For 10 crystals with the Heusler structure, the table gives shear modulus, transverse speed of sound, Drude plasma energy and density as calculated with PBE in GPAW.

| crystal | shear modulus (GPa) | transverse speed of sound (km/s) | Drude plasma energy (eV) | density (g/cm³) |
|---|---|---|---|---|
| TaWMo2 | 116.4 | 2.8 | 7.3 | 14.137 |
| NbWMo2 | 111.7 | 3.1 | 7.5 | 11.928 |
| TiTaRu2 | 73.2 | 2.5 | 4.9 | 11.677 |
| AlRu2Mo | 85.5 | 3.0 | 3.6 | 9.445 |
| Ru2SiGe | 87.7 | 3.1 | 6.0 | 9.416 |
| Ru2SiAs | 92.6 | 3.2 | 6.1 | 9.247 |
| LiIn2Rh | 36.6 | 2.1 | 6.8 | 8.114 |
| YZn2Cu | 16.4 | 1.6 | 4.5 | 6.747 |
| Li2InPb | 14.5 | 1.5 | 7.9 | 6.602 |
| Al2CoCu | 63.0 | 3.3 | 6.1 | 5.866 |

The density mostly rises with the shear modulus: a higher shear modulus tends to mean a higher density. Compare Ru2SiAs with TiTaRu2: shear modulus 92.6 GPa against 73.2 GPa, density 9.247 g/cm³ against 11.677 g/cm³. The shear modulus of Ru2SiAs is higher, and still its density is lower. For the 3 crystals that contain molybdenum, the mean shear modulus is 104.5 GPa. For the rest it is 54.9 GPa. TaWMo2 has the highest shear modulus, 116.4 GPa, and Li2InPb the lowest, 14.5 GPa.